Crystals of space group P-3m1 and their minimum direct gaps

We consider 10 crystals of space group P-3m1. Their minimum direct gaps were calculated with GPAW at the HSE06@PBE level and are listed below. The calculations use structures that had previously been relaxed with PBE. Of the quantities listed, only the mean atomic mass is obtained from the formula rather than from the calculations.

```
crystal     mean atomic mass (u)  minimum direct gap (eV)
TlPt2S3                      115                     1.70
CsAg3O2                       81                     2.65
Tl2SnF6                       71                     5.58
SrCd2P2                       75                     1.38
CaCd2P2                       65                     1.50
Ba3ZrHf2O9                    67                     5.42
SiGeO4                        27                     5.62
Na2LiF3                       18                     8.77
SnSiO4                        35                     3.51
BaCd2P2                       85                     1.33
```

A tendency can be seen in the table: a larger minimum direct gap mostly comes with a lower mean atomic mass. TlPt2S3 and SrCd2P2 form an exception: with minimum direct gap values of 1.70 eV and 1.38 eV, the mean atomic mass of TlPt2S3 (115 u) is higher than that of SrCd2P2 (75 u).